Using CP2K 2026.2 and PBE, we obtained the mean nearest-neighbour distance, Young's modulus and bulk modulus of 13 crystals that contain fluorine, listed in the table that follows.

| crystal | structure | mean nearest-neighbour distance (Å) | Young's modulus (GPa) | bulk modulus (GPa) |
|---|---|---|---|---|
| CsSrF3 | cubic perovskite | 2.63 | 51.81 | 38.2 |
| Cs2SrPbF6 | Fm-3m | 2.64 | 47.51 | 38.3 |
| CsHgF3 | cubic perovskite | 2.54 | 45.65 | 47.9 |
| Cs2CdHgF6 | Fm-3m | 2.48 | 50.36 | 50.3 |
| CsCdF3 | cubic perovskite | 2.48 | 63.56 | 53.1 |
| BaSrF4 | R-3m | 2.59 | 70.36 | 57.2 |
| K2MgZnF6 | Fm-3m | 2.21 | 92.81 | 66.2 |
| CaPbF4 | R-3m | 2.44 | 71.72 | 70.1 |
| RbKCu2F6 | Fm-3m | 2.23 | 82.98 | 71.0 |
| NbTeF2 | P4/mmm | 2.23 | 90.34 | 81.8 |
| LuYF6 | P2/m | 2.24 | 101.59 | 84.6 |
| MnF2 | rutile | 2.12 | 74.98 | 85.5 |
| ZnF2 | rutile | 2.07 | 86.93 | 92.2 |

On the whole, the bulk modulus falls as the mean nearest-neighbour distance rises. One exception is given by LuYF6 and K2MgZnF6: the mean nearest-neighbour distance is larger for LuYF6 (2.24 Å) than for K2MgZnF6 (2.21 Å), while the bulk modulus is higher for LuYF6 (84.6 GPa) than for K2MgZnF6 (66.2 GPa). Cs2SrPbF6 has the largest mean nearest-neighbour distance in the table, at 2.64 Å, and ZnF2 has the smallest mean nearest-neighbour distance, at 2.07 Å.